For 9 films with (100) faces, the net spin moment per atom, density of states near the Fermi level and mean nearest-neighbour distance were calculated with PBEsol. The program used was the unnamed code. The table below shows the results.

\begin{tabular}{lrrrrr}
\hline
crystal & crystal structure & film & net moment per atom (μB) & DOS within 0.2 eV of the Fermi level (states/eV per atom) & mean nearest-neighbour distance (Å) \\
\hline
Th2Co3NiAs4(100) & – & 8 Å, Ni at the surface & 0.03 & 0.7 & 2.4173 \\
Hf3TiTa2Si4(100) & – & 14 Å, Ti at the surface & 0.04 & 0.7 & 2.5460 \\
Co3Ru3Si3Ge2Sn(100) & – & 14 Å, Sn at the surface & 0.07 & 0.6 & 2.3410 \\
Co3PdRu3Si3Ge2(100) & – & 14 Å, Pd at the surface & 0.26 & 0.8 & 2.3382 \\
CoCu3Ag(100) & – & 7 Å, Ag at the surface & 0.32 & 0.9 & 2.4635 \\
LiLaFe2Si2(100) & – & 8 Å, Li at the surface & 0.51 & 0.8 & 2.3575 \\
LaMnAs(100) & – & 8 Å, La at the surface & 0.53 & 0.9 & 2.5208 \\
Ni5Pd(100) & C2/m & 7.5 Å & 0.64 & 1.7 & 2.3900 \\
Fe2Ni(100) & C2/m & 6.1 Å & 1.99 & 0.9 & 2.4310 \\
\hline
\end{tabular}

Among these crystals, the net spin moment per atom ranges from 0.03 μB for Th2Co3NiAs4(100) to 1.99 μB for Fe2Ni(100). When the crystals are compared by density of states near the Fermi level, those with a higher density of states near the Fermi level mostly also have a larger net spin moment per atom. The tendency does not hold for Th2Co3NiAs4(100) and Co3Ru3Si3Ge2Sn(100). For Th2Co3NiAs4(100), the density of states near the Fermi level is 0.7 states/eV per atom and the net spin moment per atom is 0.03 μB. For Co3Ru3Si3Ge2Sn(100), they are 0.6 states/eV per atom and 0.07 μB. So Th2Co3NiAs4(100) has the higher density of states near the Fermi level but the smaller net spin moment per atom.